## Crystals of space group R3m that contain chlorine: lattice parameter a, elastic constant C33, elastic constant C11 and elastic constant C13

The table below lists the lattice parameter a, elastic constant C33, elastic constant C11 and elastic constant C13 of 11 crystals of space group R3m that contain chlorine, calculated with PET-OMat-S+D3(BJ) in UPET.

```
crystal	a (Å)	C33 (GPa)	C11 (GPa)	C13 (GPa)
Mg2AsCl	4.36	25.03	73.3	16.49
NaAgCl2	4.32	25.58	32.6	21.20
Mg2PCl	4.23	38.80	81.3	15.99
LiAgCl2	3.94	52.96	29.8	26.32
LaNbN2Cl2	3.78	44.37	99.5	21.42
NiICl	3.69	83.52	101.7	15.97
Zr2BrN2Cl	3.62	40.82	170.9	14.94
Hf2BrN2Cl	3.58	31.75	181.1	11.89
LiYNCl	3.51	83.59	131.2	20.80
Zn2NCl	3.45	49.09	133.6	13.59
Ti2BrN2Cl	3.39	49.60	163.1	16.14
```

The elastic constant C11 and the lattice parameter a largely move against each other, and a smaller lattice parameter a is found mostly among the crystals whose elastic constant C11 is higher. Not every pair follows it, however. For Mg2AsCl the elastic constant C11 is 73.3 GPa and for LiAgCl2 it is 29.8 GPa, so Mg2AsCl has the higher elastic constant C11, but its lattice parameter a of 4.36 Å is larger than the 3.94 Å found for LiAgCl2. Replacing one element by the next one down its group does not change the lattice parameter a in a single direction: Ti2BrN2Cl 3.39 Å, Zr2BrN2Cl 3.62 Å, Hf2BrN2Cl 3.58 Å.